Titanium-doped crystals that contain oxygen and their calculated change in volume per atom, distance to the site's neighbours and substitution energy

For 13 titanium-doped crystals that contain oxygen, the table gives the change in volume per atom, distance to the site's neighbours and substitution energy. These are calculated values, obtained with PBEsol in the unnamed code.

| crystal | crystal structure | defect | change in volume (%) | mean distance to neighbours (Å) | substitution energy (eV) |
|---|---|---|---|---|---|
| YCuO2 | R-3m | Ti-doped, cell of 28 atoms | -3.694 | 2.0689 | 2.394 |
| Ta2O5 | Cmmm | Ti-doped, +0.8% biaxial strain in the (001) plane, cell of 42 atoms | -0.203 | 2.0023 | 1.843 |
| Ba3V2O8 | R-3m | Ti-doped, cell of 26 atoms | 1.288 | 1.8019 | 1.765 |
| CaAl2O4 | P2_1/m | Ti-doped, cell of 56 atoms | 1.139 | 1.9899 | 1.447 |
| Zr3HfO8 | I-42m | Ti-doped, cell of 24 atoms | -0.662 | 1.8754 | 1.411 |
| Ba2LaNbO6 | C2/m | Ti-doped, cell of 40 atoms | -2.663 | 2.0781 | 0.871 |
| CaV2O6 | C2/m | Ti-doped, cell of 27 atoms | 1.322 | 1.8900 | 0.820 |
| BiVO4 | I4_1/amd | Ti-doped, cell of 36 atoms | -0.454 | 1.8129 | 0.748 |
| Nb2Cu3O8 | P-1 | Ti-doped, cell of 26 atoms | -1.733 | 1.9984 | 0.125 |
| AlGaO3 | Cm | Ti-doped, cell of 30 atoms | 0.625 | 1.8946 | -1.176 |
| TaIrO4 | Pmn2_1 | Ti-doped, cell of 24 atoms | -1.402 | 2.0097 | -1.487 |
| VO2 | P4_2/mnm | Ti-doped, cell of 24 atoms | 0.991 | 1.9536 | -1.837 |
| In2Si2O7 | C2/m | Ti-doped, cell of 44 atoms | -1.131 | 2.0486 | -2.737 |

The change in volume per atom ranges from -3.694 % for Ti-doped YCuO2 up to 1.322 % for Ti-doped CaV2O6. In most of the table, the change in volume per atom falls as the distance to the site's neighbours rises, so that a larger distance to the site's neighbours tends to come with a smaller change in volume per atom. Ti-doped CaAl2O4 and Ti-doped Zr3HfO8 go against this. Although Ti-doped CaAl2O4 has the larger distance to the site's neighbours of the two (1.9899 Å and 1.8754 Å), its change in volume per atom of 1.139 % is larger than the -0.662 % of Ti-doped Zr3HfO8. Compare also Ti-doped VO2 with Ti-doped BiVO4: with 1.9536 Å against 1.8129 Å, the distance to the site's neighbours of Ti-doped VO2 is larger, and still the change in volume per atom of Ti-doped VO2 is larger, at 0.991 % against -0.454 % for Ti-doped BiVO4. A similar distance to the site's neighbours does not guarantee a similar change in volume per atom. Ti-doped CaAl2O4 has 1.9899 Å and Ti-doped Nb2Cu3O8 has 1.9984 Å, but their changes in volume per atom are 1.139 % and -1.733 %. The mean change in volume per atom is 0.787 % for the 4 crystals that contain vanadium and -1.080 % for all the others.